The band gaps of the 6 crystals that contain fluorine in the following table are calculated values, obtained with DD-r2SCANH as implemented in VASP. The crystal structures used here had been relaxed beforehand with r2SCAN. The column of mean atomic masses is taken from the formulas and does not come from the calculations.

| crystal | structure | band gap (eV) | mean atomic mass (u) |
|---|---|---|---|
| CaF2 | fluorite | 12.77 | 26 |
| BaSrCu2S2F2 | P4mm | 3.48 | 57 |
| Sr2CdSe2F2 | P-4m2 | 3.83 | 69 |
| MgF2 | rutile | 13.67 | 21 |
| Ca2CdSe2F2 | P-4m2 | 3.78 | 56 |
| Ba2CdSe2F2 | P-4m2 | 3.74 | 83 |

At one end of the range stands MgF2, whose band gap of 13.67 eV is the largest in the table, and at the other end BaSrCu2S2F2, with 3.48 eV. The band gap and the mean atomic mass tend to move in opposite directions: where the band gap is larger, the mean atomic mass is mostly lower. The tendency does not hold for every pair. Sr2CdSe2F2 has the larger band gap (3.83 eV against 3.48 eV for BaSrCu2S2F2), yet its mean atomic mass of 69 u is higher than that of BaSrCu2S2F2, at 57 u.